Consider the following 7 crystals that contain sulfur. Their mean nearest-neighbour distance, basal-plane lattice thermal conductivity at 300 K and density were calculated using UPET 0.3.1 at the PET-OMat-S level, and the results are given in the table. The mean atomic mass is simply worked out from the formula, and so stands apart from the calculated values.

| crystal | structure | mean atomic mass (u) | mean nearest-neighbour distance (Å) | basal-plane lattice thermal conductivity at 300 K (W/(m K)) | density (g/cm³) |
|---|---|---|---|---|---|
| MgHgS2 | I-42d | 72 | 2.4989 | 1.2 | 4.818 |
| Al4CdAs4S | R3m | 55 | 2.4560 | 21.4 | 3.826 |
| MgZn2SeS2 | P3m1 | 50 | 2.3906 | 13.5 | 3.698 |
| Cu2ZnSnS4 | I-42m | 55 | 2.3377 | 8.8 | 4.487 |
| MgZn3S4 | P3m1 | 44 | 2.3684 | 16.9 | 3.461 |
| Al2HgS4 | I-4 | 55 | 2.3208 | 2.3 | 3.885 |
| Cu2ZnSnS4 | P-42m | 55 | 2.3382 | 8.3 | 4.487 |

Looking down the density column, the values run from 3.461 g/cm³ for MgZn3S4 up to 4.818 g/cm³ for MgHgS2. Crystals with a higher mean atomic mass tend, on the whole, to have a higher density as well. To obtain the density, divide the mean atomic mass by the volume per atom. If the mass is in u and the volume in Å³, the result times 1.6605 is the density in g/cm³.